The table lists density of states near the Fermi level and change in volume per atom for 7 point defects in crystals that contain lanthanum, calculated at the r2SCAN level with VASP.

| crystal | crystal structure | defect | DOS within 0.4 eV of the Fermi level (states/eV per atom) | change in volume (%) |
|---|---|---|---|---|
| LaB12 | Fm-3m | 8.33% N | 0.10 | −2.92 |
| LaAl6 | P4/nbm | Zr-doped, cell of 28 atoms | 0.29 | −3.69 |
| La3Al11 | Immm | 11.1% Hf | 0.37 | −2.09 |
| LaTi2BiO6 | R32 | N-doped, cell of 30 atoms | 0.43 | 0.10 |
| LaRu3B2 | P6/mmm | 16.7% Y | 0.67 | −0.55 |
| La2MgNi2 | P4/mbm | 25% Zn | 0.75 | 4.41 |
| LaAu | Cmcm | K-doped, cell of 24 atoms | 0.77 | 0.72 |

As a rule, though not strictly, changes in volume per atom and densities of states near the Fermi level rise together in this table. LaB12 with 8.33% N and Zr-doped LaAl6 go against this tendency: LaB12 with 8.33% N has the larger change in volume per atom (−2.92 % against −3.69 %), yet its density of states near the Fermi level is lower (0.10 states/eV per atom against 0.29 states/eV per atom).